Young's modulus and Debye temperature in a set of crystals that contain lanthanum

Using UPET 0.3.1 with PET-OMat-S, we calculated the Young's modulus and Debye temperature for 10 crystals that contain lanthanum. The table shows what came out.

| crystal | structure | Young's modulus (GPa) | elastic Debye temperature (K) |
|---|---|---|---|
| LaPbBi2 | P4/mmm | 44.7 | 135.84 |
| BaLaNi2S6 | Fm-3m | 50.6 | 238.42 |
| NaLaAsI | P4/mmm | 53.8 | 220.91 |
| La2Ag17 | R-3m | 54.1 | 181.09 |
| Cs3LaLu2S6 | C2/m | 58.4 | 229.45 |
| La2AlSi | Amm2 | 80.5 | 277.62 |
| LaS | rock salt | 81.7 | 266.65 |
| La2Al3Ru | R-3m | 89.7 | 287.25 |
| LaPd2Si3 | P6/mmm | 97.2 | 294.74 |
| LaOs3Si2 | P6/mmm | 198.6 | 317.47 |

- Crystals with a higher Debye temperature mostly have a higher Young's modulus as well.
- The tendency does not hold everywhere. Compare BaLaNi2S6 and La2Ag17: the Debye temperature is 238.42 K for BaLaNi2S6 and 181.09 K for La2Ag17, while the Young's modulus is 50.6 GPa for BaLaNi2S6 and 54.1 GPa for La2Ag17, so the Young's modulus of BaLaNi2S6 is lower.
- LaOs3Si2 has the highest Debye temperature here, 317.47 K, while LaPbBi2 has the lowest Debye temperature, 135.84 K.